Films that contain tin compared by electron affinity, ionisation energy and band gap

This table covers 8 films that contain tin. The electron affinity, ionisation energy and band gap shown for each were calculated with PBE, with CP2K as the code. For the structures, we relied on a prior relaxation with r2SCAN.

```
crystal,crystal structure,film,electron affinity (eV),ionisation energy (eV),band gap (eV)
SnO2(0001),P3_221,10.4 Å,5.326,7.24,1.92
Si2Ge3Sn(100),I-4m2,"8.1 Å, H-capped",3.476,4.40,0.92
SiSn(10-10),wurtzite,"3.7 Å, H-capped",3.408,4.95,1.54
Si3Ge2Sn(11-20),P3m1,"8.1 Å, H-capped",3.381,4.60,1.22
GeSnO4(001),I4_1/a,10.7 Å,6.370,7.73,1.36
Si2GeSn(11-20),P3m1,"4.1 Å, H-capped",2.452,5.28,2.83
Ge2SnTe2Se(11-20),P3m1,6.3 Å,4.324,5.03,0.71
YAuSn(110),half-Heusler,4.7 Å,3.480,3.88,0.40
```

Crystals with a higher ionisation energy tend to have a larger band gap as well, though not in every case. For GeSnO4(001) against Si2GeSn(11-20) it works the other way: the higher ionisation energy belongs to GeSnO4(001) (7.73 eV against 5.28 eV), but the band gap of GeSnO4(001) is smaller (1.36 eV against 2.83 eV). For the band gap, the range runs from 0.40 eV for YAuSn(110) up to 2.83 eV for Si2GeSn(11-20).